### Mean nearest-neighbour distance, estimated Vickers hardness and bulk modulus calculated for crystals that contain aluminium

The table below lists the mean nearest-neighbour distance, estimated Vickers hardness and bulk modulus of 8 crystals that contain aluminium, all calculated with PBEsol in the unnamed code.

```json
[
  {"crystal": "Al5GaP3N3", "structure": "P3m1", "mean nearest-neighbour distance (Å)": 2.04, "estimated Vickers hardness (GPa)": 9, "bulk modulus (GPa)": 117.1},
  {"crystal": "Al2In4PN5", "structure": "P3m1", "mean nearest-neighbour distance (Å)": 2.08, "estimated Vickers hardness (GPa)": 8, "bulk modulus (GPa)": 129.1},
  {"crystal": "AlIn5As3N3", "structure": "P3m1", "mean nearest-neighbour distance (Å)": 2.29, "estimated Vickers hardness (GPa)": 5, "bulk modulus (GPa)": 81.6},
  {"crystal": "Al6SbAs5", "structure": "P3m1", "mean nearest-neighbour distance (Å)": 2.47, "estimated Vickers hardness (GPa)": 6, "bulk modulus (GPa)": 68.1},
  {"crystal": "Al5Sb2As3", "structure": "Imm2", "mean nearest-neighbour distance (Å)": 2.50, "estimated Vickers hardness (GPa)": 5, "bulk modulus (GPa)": 63.3},
  {"crystal": "Al3Sb2As", "structure": "Imm2", "mean nearest-neighbour distance (Å)": 2.53, "estimated Vickers hardness (GPa)": 5, "bulk modulus (GPa)": 58.9},
  {"crystal": "AlIn2SbAs2", "structure": "Cm", "mean nearest-neighbour distance (Å)": 2.56, "estimated Vickers hardness (GPa)": 4, "bulk modulus (GPa)": 54.6},
  {"crystal": "Al4In2Sb4AsP", "structure": "Cm", "mean nearest-neighbour distance (Å)": 2.60, "estimated Vickers hardness (GPa)": 4, "bulk modulus (GPa)": 54.1}
]
```

Across the table, the mean nearest-neighbour distance ranges from 2.04 Å for Al5GaP3N3 to 2.60 Å for Al4In2Sb4AsP. There is a general tendency for the mean nearest-neighbour distance to be smaller where the bulk modulus is higher. One deviation concerns Al2In4PN5 and Al5GaP3N3, where the bulk modulus is higher for Al2In4PN5 (129.1 GPa, compared with 117.1 GPa for Al5GaP3N3) but the mean nearest-neighbour distance of Al2In4PN5 (2.08 Å) is larger than that of Al5GaP3N3 (2.04 Å).